### Computed shear modulus and density of crystals that contain nitrogen

For 12 crystals that contain nitrogen, the table reports the shear modulus and density. These are calculated values: SevenNet was used with SevenNet-l3i5 throughout.

```
crystal     structure  shear modulus (GPa)  density (g/cm³)
Y4AlInN6         Pmmm                   80              5.9
AlGaSb2N4          Pm                   35              5.5
Cr3InN4         Pm-3m                   89              6.7
Ta2Nb2CN3       P-6m2                  120             11.2
InB2N3         Cmc2_1                   78              5.9
Ga2In2SbN3         P1                   13              5.9
ScAl2Ga2N5        R3m                   67              4.3
Ga2InN3        P6_3mc                   72              6.2
Ti4NbN5          C2/m                  132              6.0
LaN         rock salt                   46              6.8
ScN         NiAs type                  112              4.2
GeSn2N4         I-42d                   64              6.7
```

In this table, the shear modulus and the density show no clear relation to each other. Not every crystal here is known to be makeable. Calculations like these cannot settle that, and some of the crystals exist only on paper.